Below are 15 crystals of space group P4/mmm. For each, the table gives degree of spin polarisation near the Fermi level and maximum atomic spin moment, calculated with LDA in CP2K 2026.2. The geometry was not relaxed here. That step used PBE beforehand.

```
crystal    degree of spin polarisation (%)  max. spin moment of an atom (μB)
Al2CoAg                                0.9                             0.517
AlFe2Co3                              10.1                             2.908
CoNiB2                                12.1                             0.502
Al2CoNi                               12.4                             0.461
Mn6GeSn                               25.2                             2.541
Mg2Mn2N                               29.5                             3.978
La2TiFeO6                             41.0                             3.228
Mn2CoNi                               47.0                             3.446
MnCd2Cu                               48.5                             4.011
FeNi                                  52.1                             2.765
ZnFeCo2                               53.4                             2.790
LaYFe2O6                              53.8                             2.729
Fe2NiCu                               60.5                             2.780
Fe2CoNi                               72.4                             2.897
KLaCr2O6                              99.4                             2.017
```

KLaCr2O6 has the highest degree of spin polarisation near the Fermi level in the table, at 99.4 %. Al2CoAg has the lowest degree of spin polarisation near the Fermi level, at 0.9 %. Maximum atomic spin moment and degree of spin polarisation near the Fermi level do not follow each other in any clear way in this set. The 3 crystals that contain aluminium have a mean degree of spin polarisation near the Fermi level of 7.8 %. The others average 49.6 %.